A look at formation energy and volume per atom in crystals of space group Pm

For 14 crystals of space group Pm, we calculated the formation energy and volume per atom. The calculations used vdW-DF-cx and were carried out in SIESTA 5.4.2. The calculations did not produce the mean atomic mass. It follows from the formula of each crystal.

```
crystal      formation energy (eV/atom)  volume per atom (Å³)  mean atomic mass (u)
Ti2I3Cl3                          −1.62                 30.03                    73
Na10In2Se7S                       −1.08                 26.33                    52
W3MoTe8                           −0.10                 25.47                   139
W4Te5S3                           −0.28                 23.83                   122
PtMoTe2Se2                        −0.14                 23.67                   117
PtReTe2Se2                         0.01                 23.09                   132
AgAuPdSn                          −0.20                 17.85                   132
PdPt3Si2Ge2                       −0.53                 15.87                   112
Ti3TaSi3Ge                        −0.47                 15.15                    60
TiNi3Si3Ge                        −0.37                 13.37                    48
Ni2IrSi2Ge                        −0.39                 12.87                    73
LiScNbAlO6                        −3.09                 12.35                    27
LiNbAlSbO6                        −2.49                 11.88                    34
ZrTiH2                            −0.45                 11.33                    35
```

At the top of the formation energy scale sits PtReTe2Se2, with 0.01 eV/atom. At the bottom sits LiScNbAlO6, with −3.09 eV/atom. Crystals with a higher formation energy tend to have a higher mean atomic mass as well. TiNi3Si3Ge and PdPt3Si2Ge2 go against this tendency. TiNi3Si3Ge has the higher formation energy, −0.37 eV/atom against −0.53 eV/atom. Yet its mean atomic mass is lower, 48 u against 112 u.